The table gives mean nearest-neighbour distance and density of 10 crystals of three elements. These are calculated values, obtained with B3LYP in the unnamed plane-wave code. The mean atomic mass is not a calculated result. It follows from the formula.

| crystal | mean nearest-neighbour distance (Å) | density (g/cm³) | mean atomic mass (u) |
|---|---|---|---|
| InAuTe2 (I-42d) | 2.83 | 6.65 | 141.75 |
| AlAuTe2 (I-42d) | 2.71 | 6.29 | 119.79 |
| ScAgS2 (P3m1) | 2.55 | 4.09 | 54.24 |
| LiGaS2 (I-42d) | 2.35 | 2.82 | 35.20 |
| LiAlS2 (I-42d) | 2.32 | 2.01 | 24.51 |
| LuSiO (R-3m) | 2.28 | 7.22 | 73.02 |
| ScAgO2 (R-3m) | 2.11 | 5.39 | 46.21 |
| ScAuO2 (R-3m) | 2.08 | 7.97 | 68.48 |
| CuScO2 (R-3m) | 1.92 | 4.45 | 35.12 |
| LiScO2 (R-3m) | 1.85 | 2.76 | 20.97 |

The mean nearest-neighbour distance of InAuTe2 is the largest in the set (2.83 Å). The mean nearest-neighbour distance of LiScO2 is the smallest (1.85 Å). Crystals with a higher mean atomic mass mostly have a larger mean nearest-neighbour distance as well. The trend fails for ScAuO2 and LiGaS2. Of the two, ScAuO2 has the higher mean atomic mass, at 68.48 u against 35.20 u. Yet its mean nearest-neighbour distance of 2.08 Å is smaller than the 2.35 Å of LiGaS2.